Listed below are the calculated longitudinal speed of sound and elastic constant C13 of 14 crystals of four elements. All values come from PBEsol calculations carried out in GPAW 26.7.0.

\begin{tabular}{lrr}
\hline
crystal & longitudinal speed of sound (km/s) & C13 (GPa) \\
\hline
Al4CoRh2Ru (P4mm) & 6.97 & 141.4 \\
LuY2ScO6 (P-6m2) & 6.47 & 99.6 \\
Lu2YScO6 (R3) & 5.80 & 69.0 \\
BaCdC2O6 (R-3m) & 4.80 & 48.9 \\
Al4Sb2AsP (I-42m) & 5.42 & 48.8 \\
Al2GaSbAs2 (I-4m2) & 5.05 & 48.1 \\
Zn2CdTe2Se (I-4m2) & 3.70 & 42.8 \\
AlIn2AsP2 (P3m1) & 5.07 & 39.2 \\
MgZnCdSe3 (P3m1) & 4.04 & 36.8 \\
ZnHg2Te2S (P3m1) & 3.14 & 33.3 \\
GeSn2Te2Se (P3m1) & 3.58 & 30.8 \\
Na2Ag2TeSe (P4mm) & 3.18 & 27.7 \\
KLiHgTe2 (I-4m2) & 2.42 & 12.1 \\
RbKSn2O3 (R-3m) & 3.62 & 4.8 \\
\hline
\end{tabular}

Among these crystals, the longitudinal speed of sound of Al4CoRh2Ru is the highest, at 6.97 km/s. That of KLiHgTe2 is the lowest, at 2.42 km/s. Crystals with a higher longitudinal speed of sound tend to have a higher elastic constant C13 as well. An exception is found in RbKSn2O3 and ZnHg2Te2S: although the longitudinal speed of sound of RbKSn2O3 is higher (3.62 km/s against 3.14 km/s), its elastic constant C13 is lower than that of ZnHg2Te2S (4.8 GPa against 33.3 GPa). For the 5 crystals that contain tellurium, the longitudinal speed of sound averages 3.20 km/s. The other crystals average 5.25 km/s. These calculations say nothing about whether each crystal can be made. Some of them exist only on paper.